# Calculated band gaps of crystals of four elements

With HSEsol in the unnamed code, the band gaps were calculated for 13 crystals of four elements, and the table collects the results. All structures used here had previously been relaxed with PBEsol. The mean atomic mass is not a result of the calculations but follows from the formula.

```
crystal,band gap (eV),mean atomic mass (u)
LaAl2BiO6 (P4/nbm),4.08,49.8
Al6Sb3AsP2 (P31m),0.89,55.3
GaInSbAs (P3m1),0.36,95.3
La2TiCdO6 (Fm-3m),3.27,53.4
ZrNb2Pb3O9 (Cm),0.00,69.5
Cd3HgTeS3 (Cm),0.86,95.2
ZnCoPb2S4 (P4/mmm),0.00,83.4
GaInBiAs (R3m),0.00,117.1
Zn5CdTe3Se3 (P3m1),0.89,88.3
La2FeSnS6 (Fm-3m),0.00,64.5
ScGaP2O8 (P-4),6.82,25.4
Sc2SiGeO7 (Cm),6.46,27.5
Ba2VSbO6 (Pm),0.00,54.3
```

The mean atomic mass hardly separates La2TiCdO6 from Ba2VSbO6, at 53.4 u and 54.3 u, while the band gap does, at 3.27 eV and 0.00 eV. A higher mean atomic mass mostly goes with a smaller band gap. An exception is Zn5CdTe3Se3: its mean atomic mass is higher than that of Ba2VSbO6 (88.3 u against 54.3 u), yet its band gap is larger (0.89 eV against 0.00 eV). A further exception is Cd3HgTeS3. Its mean atomic mass of 95.2 u is higher than that of La2FeSnS6 (64.5 u), yet its band gap of 0.86 eV is larger than the 0.00 eV of La2FeSnS6. The mean band gap is 3.44 eV for the 6 crystals that contain oxygen and 0.43 eV for all others.